We calculated the distance to the site's neighbours, change in volume per atom, maximum atomic spin moment and gap between filled and empty levels of 6 point defects in crystals that contain nitrogen with r2SCAN. The calculations were run in VASP 6.6.1, and the results are collected in the table below.

```
crystal  crystal structure                      defect  mean distance to neighbours (Å)  change in volume (%)  max. spin moment of an atom (μB)  gap between filled and empty levels (eV)
AlN               wurtzite                     6.25% C                            1.963                 1.135                             0.315                                       0.9
NaNO3                 R-3c                     16.7% F                            2.122                 4.978                             0.327                                       1.5
InAlN2                P3m1                       25% S                            2.555                13.101                             0.196                                       0.0
GaInN2                P3m1  Hg-doped, cell of 36 atoms                            2.240                 0.380                             0.166                                       0.0
GaN               wurtzite                    5.56% Au                            2.176                 1.922                             0.550                                       0.0
MgSiN2              Pna2_1                    12.5% Sb                            2.063                 4.068                             0.188                                       0.8
```

As a rule, crystals with a larger gap between filled and empty levels have a smaller distance to the site's neighbours, though the tendency is not strict. One exception is NaNO3 with 16.7% F. Its gap between filled and empty levels is larger than that of AlN with 6.25% C (1.5 eV against 0.9 eV), yet its distance to the site's neighbours is larger (2.122 Å against 1.963 Å).